# Table of mean nearest-neighbour distance and density for crystals of space group I4/mmm

The table lists the mean nearest-neighbour distance and density of 15 crystals of space group I4/mmm. All values were calculated with EAM in LAMMPS 22 Jul 2025.

```json
[
  {"crystal": "FeCo2Ni2", "mean nearest-neighbour distance (Å)": 2.4973, "density (g/cm³)": 8.694},
  {"crystal": "Co3Ni2Pt2", "mean nearest-neighbour distance (Å)": 2.5004, "density (g/cm³)": 13.620},
  {"crystal": "Co2Ni5Pt", "mean nearest-neighbour distance (Å)": 2.5105, "density (g/cm³)": 11.245},
  {"crystal": "NiCu2", "mean nearest-neighbour distance (Å)": 2.5244, "density (g/cm³)": 8.915},
  {"crystal": "Al6CuPt2", "mean nearest-neighbour distance (Å)": 2.5340, "density (g/cm³)": 6.703},
  {"crystal": "Al3Cu2", "mean nearest-neighbour distance (Å)": 2.5755, "density (g/cm³)": 5.280},
  {"crystal": "Ti3Cu4", "mean nearest-neighbour distance (Å)": 2.5993, "density (g/cm³)": 6.537},
  {"crystal": "Cu3Au", "mean nearest-neighbour distance (Å)": 2.6276, "density (g/cm³)": 12.202},
  {"crystal": "TaCo2W2", "mean nearest-neighbour distance (Å)": 2.6354, "density (g/cm³)": 15.101},
  {"crystal": "Pd", "mean nearest-neighbour distance (Å)": 2.7058, "density (g/cm³)": 11.730},
  {"crystal": "TaAl3", "mean nearest-neighbour distance (Å)": 2.7339, "density (g/cm³)": 6.457},
  {"crystal": "Zr2Cu", "mean nearest-neighbour distance (Å)": 2.8182, "density (g/cm³)": 6.881},
  {"crystal": "Ag5Au4", "mean nearest-neighbour distance (Å)": 2.8271, "density (g/cm³)": 14.523},
  {"crystal": "AlAg8", "mean nearest-neighbour distance (Å)": 2.8816, "density (g/cm³)": 9.664},
  {"crystal": "Ti2Ag", "mean nearest-neighbour distance (Å)": 2.9129, "density (g/cm³)": 6.295}
]
```

Knowing the density of a crystal here does not help predict its mean nearest-neighbour distance.